Minimum direct gaps for crystals that contain magnesium

We calculated the minimum direct gaps of 10 crystals that contain magnesium with RPBE, using GPAW. The values are collected below. Structures come from an earlier relaxation with PBE. Only the mean atomic mass is not a calculated value. It is derived from the formula.

```
crystal,mean atomic mass (u),minimum direct gap (eV)
MgCd2Te3 (P3m1),105.32,1.1
MgSn2O3 (P3m1),51.62,0.5
MgCd2O3 (P3m1),49.52,0.4
MgSnO2 (Pm),43.75,2.1
MgSeO (R3),39.76,1.6
Mg3CdS4 (Pm-3m),39.20,1.3
MgZnO2 (P3m1),30.42,1.8
Mg3ZnO4 (Imm2),25.29,2.9
Mg4NbAlO8 (I-4),24.65,3.7
Mg2SiO4 (P6_3mc),20.10,3.0
```

The mean atomic mass mostly runs against the minimum direct gap. A crystal whose minimum direct gap is larger usually has a lower mean atomic mass. Compare MgCd2Te3 and MgCd2O3: the minimum direct gap of MgCd2Te3 is larger (1.1 eV against 0.4 eV), while its mean atomic mass of 105.32 u is higher than the 49.52 u of MgCd2O3. The minimum direct gap is largest for Mg4NbAlO8 and smallest for MgCd2O3, with values of 3.7 eV and 0.4 eV.